A table of mean nearest-neighbour distance and density of states near the Fermi level for films with (10-10) faces

For this table we took 12 films with (10-10) faces and ran PBEsol calculations in GPAW 26.7.0 to get their mean nearest-neighbour distance and density of states near the Fermi level.

```
crystal             crystal structure                     film  mean nearest-neighbour distance (Å)  DOS within 0.2 eV of the Fermi level (states/eV per atom)
Al(10-10)                         hcp                    7.4 Å                                 2.83                                                      0.422
Ag3Au(10-10)                        –  10 Å, Au at the surface                                 2.82                                                      0.280
Ti(10-10)                           –  10 Å, Ti at the surface                                 2.81                                                      1.621
NiTe2(10-10)                        –  10 Å, Te at the surface                                 2.50                                                      0.552
Al3NiCu2(10-10)                 P-3m1                    7.1 Å                                 2.46                                                      0.361
Al2Cu(10-10)                CdI2 type                    4.9 Å                                 2.43                                                      0.464
Ta3Nb3Si2C4(10-10)                  –   8 Å, Si at the surface                                 2.25                                                      0.764
RhB(10-10)                  NiAs type                   11.6 Å                                 2.08                                                      0.196
Zr2HfN3(10-10)                  P-3m1                    5.5 Å                                 2.07                                                      0.503
MoN(10-10)                  NiAs type                    5.0 Å                                 2.06                                                      0.573
Ti2CO(10-10)                     R-3m                    5.2 Å                                 1.96                                                      0.611
LiC6(10-10)                    P6/mmm                   14.9 Å                                 1.52                                                      0.252
```

For density of states near the Fermi level, the range ran from 0.196 states/eV per atom for RhB(10-10) up to 1.621 states/eV per atom for Ti(10-10). Knowing the mean nearest-neighbour distance of a crystal in this set told us little about its density of states near the Fermi level. The mean nearest-neighbour distance alone did not settle the density of states near the Fermi level. Ag3Au(10-10) at 2.82 Å and Ti(10-10) at 2.81 Å were close in mean nearest-neighbour distance, yet their densities of states near the Fermi level were 0.280 states/eV per atom and 1.621 states/eV per atom.